Density of states near the Fermi level, maximum shift of a host atom and outward shift of the neighbours for a set of point defects in crystals that contain aluminium

For 9 point defects in crystals that contain aluminium, the density of states near the Fermi level, maximum shift of a host atom and outward shift of the neighbours were calculated with PBEsol, using the unnamed plane-wave code. The values are collected below.

| crystal | crystal structure | defect | DOS within 0.4 eV of the Fermi level (states/eV per atom) | max. shift of a host atom (Å) | mean outward shift of neighbours (Å) |
|---|---|---|---|---|---|
| AlFe3 | Cu3Au type | Al vacancy, cell of 31 atoms | 0.788 | 0.048 | -0.05 |
| TiAl2Ag | P4/mmm | Ag vacancy, cell of 31 atoms | 0.533 | 0.053 | -0.05 |
| Al5Cu | P-3m1 | Cu vacancy, cell of 47 atoms | 0.374 | 0.080 | -0.04 |
| Ti4Al2WC3 | R3m | W-on-Ti antisite (site 3 of 4), cell of 40 atoms | 0.383 | 0.033 | -0.01 |
| AlGaNi4Re2 | C2/m | Re-on-Ga antisite, cell of 32 atoms | 1.058 | 0.093 | 0.00 |
| Al3Pt2 | P-3m1 | Pt-on-Al antisite (11-fold site), −0.8% biaxial strain in the (0001) plane, cell of 45 atoms | 0.223 | 0.234 | -0.01 |
| ScAl3 | Cu3Au type | Sc vacancy, cell of 31 atoms | 0.349 | 0.065 | -0.06 |
| AlNiCu2 | F-43m | Ni vacancy, cell of 31 atoms | 0.386 | 0.089 | -0.08 |
| Al3CoNi2 | P-3m1 | Ni vacancy, cell of 35 atoms | 0.559 | 0.104 | -0.07 |

The density of states near the Fermi level is highest for the Re-on-Ga antisite in AlGaNi4Re2 (1.058 states/eV per atom) and lowest for the Pt-on-Al antisite in Al3Pt2 (0.223 states/eV per atom). Sorted by maximum shift of a host atom, the crystals show no clear pattern in their densities of states near the Fermi level.